Below are 20 crystals that contain mercury with their volume per atom and net spin moment per atom outside the frozen 4f shells, each calculated with PBE using VASP 6.6.1.

| crystal | volume per atom (Å³) | net moment per atom, without frozen 4f (μB) |
|---|---|---|
| Pr4FeHg (F-43m) | 28.20 | 0.04 |
| Nd4FeHg (F-43m) | 27.50 | 0.03 |
| Pr11Mn4Hg9 (Cmmm) | 26.67 | 0.45 |
| Sm3NiHg10 (Pmmm) | 24.23 | 0.00 |
| Tb2FeHg8 (P4/mmm) | 23.93 | 0.19 |
| Dy3CoHg2 (Fd-3m) | 23.54 | 0.13 |
| TbMnIn3Hg (Cmcm) | 23.26 | 0.52 |
| NdCoHg4 (P2_1/m) | 22.92 | 0.00 |
| Nd2FeHgGe2 (Pnma) | 22.00 | 0.28 |
| Pr2In12Fe7Hg4 (Cmmm) | 21.94 | 0.08 |
| NdFe2Hg4 (Pmn2_1) | 21.61 | 0.36 |
| DyCoHg3 (Pm-3m) | 21.30 | 0.28 |
| Sm4Ga8Co3Hg8 (P4/mmm) | 20.75 | 0.11 |
| Dy7Mn4Ga12Hg (P4/m) | 20.14 | 0.00 |
| TbCoHg (Pnma) | 19.98 | 0.04 |
| Ho3Co3Hg (Cmcm) | 19.50 | 0.00 |
| Ho2Co2Hg (P4/mbm) | 19.48 | 0.25 |
| Er3Co3Hg (Cmcm) | 19.31 | 0.00 |
| SmFe9Hg4 (I4/mcm) | 16.35 | 1.51 |
| NdNi5Hg (Pnma) | 14.84 | 0.16 |

Knowing the volume per atom of a crystal here tells you little about its net spin moment per atom outside the frozen 4f shells. If we split the table, the 3 crystals that contain samarium come to a mean net spin moment per atom outside the frozen 4f shells of 0.54 μB, compared with 0.17 μB for the remaining ones.